Crystals that contain germanium: calculated density and volume per atom

Below we give the density and volume per atom for 10 crystals that contain germanium, as calculated with SevenNet-0 in SevenNet 0.13.0. We obtain the mean atomic mass from the chemical formula, not from the calculations.

| crystal | mean atomic mass (u) | density (g/cm³) | volume per atom (Å³) |
|---|---|---|---|
| Si2Ge3Pb (Imm2) | 80 | 5.206 | 25.585 |
| Ga2GeSe (I-42d) | 73 | 4.915 | 24.581 |
| Ge4Te2SeS (C2/m) | 82 | 5.598 | 24.352 |
| Si3Ge5 (Cm) | 56 | 4.148 | 22.389 |
| LiYZn4Ge4 (P4mm) | 65 | 5.661 | 19.005 |
| Pt2SiGe (Pmc2_1) | 123 | 12.447 | 16.372 |
| RbKAl2Ge2O8 (P3) | 32 | 3.278 | 16.347 |
| Pd6Si2Ge (P-6) | 85 | 9.490 | 14.918 |
| MgZn2GeO4 (P-42m) | 36 | 4.490 | 13.485 |
| Ni2SiGe (P2_1) | 55 | 7.465 | 12.129 |

The mean atomic mass and the density follow a common trend: where the mean atomic mass is higher, the density is usually higher too. Si2Ge3Pb and Ni2SiGe illustrate a departure: the mean atomic mass is 80 u for Si2Ge3Pb and 55 u for Ni2SiGe, but the density of Si2Ge3Pb (5.206 g/cm³) is lower than that of Ni2SiGe (7.465 g/cm³). Si2Ge3Pb contains heavier atoms than Ni2SiGe yet has the lower density. The reason is the space each atom occupies, 25.585 Å³ for Si2Ge3Pb against 12.129 Å³ for Ni2SiGe, because density is the mean atomic mass divided by this volume. We split the table into the 5 crystals that contain silicon and the others. Their mean density is 7.751 g/cm³ and 4.788 g/cm³, respectively.